Here we collect calculated lattice parameters a for 10 crystals of the CsCl type. The calculations used PBE and were run in VASP 6.6.1. Keep in mind that the mean atomic mass is taken from the formula and is not an outcome of the calculations.

```
crystal   a (Å)  mean atomic mass (u)
NaLu     3.9413                    99
GaSb     3.6109                    96
LiW      2.9861                    95
NiSb     3.2634                    90
CsB      4.0397                    72
YV       3.5069                    70
ZrH      2.9197                    46
KCl      3.8389                    37
KF       3.2573                    29
NaAl     3.6066                    25
```

Knowing the lattice parameter a of a crystal in this table tells you little about its mean atomic mass. Although the lattice parameter a of GaSb (3.6109 Å) is close to that of NaAl (3.6066 Å), their mean atomic masses differ clearly, at 96 u and 25 u.